# Calculated electron affinity, band gap and ionisation energy of sheets that contain oxygen

The data set covers 6 sheets that contain oxygen. For each of them the table gives the electron affinity, band gap and ionisation energy, calculated with LAK in VASP 6.6.1. The geometries were relaxed with rev-vdW-DF2 in a separate step before I ran these calculations.

```
crystal          form  electron affinity (eV)  band gap (eV)  ionisation energy (eV)
ScHO2    single layer                     0.9           4.61                    5.47
PdSeO3   single layer                     4.0           1.51                    5.50
PbO          4 layers                     2.4           1.85                    4.21
PbHClO   single layer                     2.2           4.07                    6.22
ZnPtO2       3 layers                     4.7           1.19                    5.92
PbC2O4   single layer                     2.6           3.51                    6.14
```

In this table I see no clear relation between the ionisation energy and the electron affinity. ScHO2 and PdSeO3 have nearly the same ionisation energy (5.47 eV and 5.50 eV), but clearly different electron affinity: 0.9 eV against 4.0 eV.